The table lists the formation energies of 8 crystals of space group Imm2, calculated with PBE in VASP. The calculations do not produce the mean atomic mass. It follows from the formula.

| crystal | mean atomic mass (u) | formation energy (eV/atom) |
|---|---|---|
| Y2Sc4AlN7 | 34.5 | -1.63 |
| AlIn2As2N | 70.1 | -0.14 |
| In5SbP4 | 82.0 | -0.19 |
| GaIn2Sb2N | 92.8 | 0.10 |
| YInN2 | 57.9 | -0.70 |
| Ga3In2P5 | 59.4 | -0.33 |
| Al6BAs6P | 46.7 | -0.35 |
| Li4NbBi2SbO12 | 42.6 | -1.48 |

Of all entries, GaIn2Sb2N has the highest formation energy, at 0.10 eV/atom, and Y2Sc4AlN7 the lowest formation energy, at -1.63 eV/atom. Crystals with a higher formation energy mostly have a higher mean atomic mass as well. AlIn2As2N runs against this tendency: its formation energy is higher than that of In5SbP4 (-0.14 eV/atom against -0.19 eV/atom), yet its mean atomic mass is lower (70.1 u against 82.0 u).